## Calculated density of states near the Fermi level and work function of films with (001) faces

Each row is one of 7 films with (001) faces, and the columns give its density of states near the Fermi level and work function as calculated with AM05 using Quantum ESPRESSO. The structures themselves were relaxed with PBEsol, not with the method used for the values.

```
crystal	crystal structure	film	DOS within 0.2 eV of the Fermi level (states/eV per atom)	work function (eV)
CsSi(001)	Cmcm	5.8 Å	1.040	2.5
HfN(001)	rock salt	4.5 Å	0.466	3.0
Ta(001)	bcc	21.3 Å	1.114	3.7
Ag2Au3(001)	–	7 Å, Ag at the surface	0.273	4.2
WSi2(001)	I4/mmm	15.6 Å	0.362	4.5
VO2(001)	rutile	5.6 Å	0.511	4.6
VNiPt(001)	C2/c	4.3 Å	0.906	4.9
```

Ta(001) has the highest density of states near the Fermi level, 1.114 states/eV per atom, and Ag2Au3(001) the lowest, 0.273 states/eV per atom. In this table, work function and density of states near the Fermi level show no clear relation.